For 10 elemental crystals, the table gives the volume per atom and density as calculated in the unnamed plane-wave code at the PBE+D3(BJ) level.

\begin{tabular}{lrrr}
\hline
crystal & structure & volume per atom (Å³) & density (g/cm³) \\
\hline
Na & C2/m & 34.02 & 1.1 \\
Al & I4/mmm & 15.79 & 2.8 \\
Si & fcc & 13.65 & 3.4 \\
Ti & P6\_3/mmc & 16.56 & 4.8 \\
Ge & Fmmm & 19.06 & 6.3 \\
Co & fcc & 10.60 & 9.2 \\
Mo & hcp & 15.63 & 10.2 \\
Tl & fcc & 29.35 & 11.6 \\
Hg & C2/m & 25.43 & 13.1 \\
Hf & fcc & 21.82 & 13.6 \\
\hline
\end{tabular}

Of all entries, Na has the largest volume per atom (34.02 Å³) and Co the smallest volume per atom (10.60 Å³). Knowing the volume per atom of a crystal in this table tells little about its density. Mean atomic mass in u divided by volume per atom in Å³, times 1.6605, gives the density in g/cm³. With a volume per atom of 15.79 Å³ for Al and 15.63 Å³ for Mo, the two are close, yet their densities differ: 2.8 g/cm³ against 10.2 g/cm³.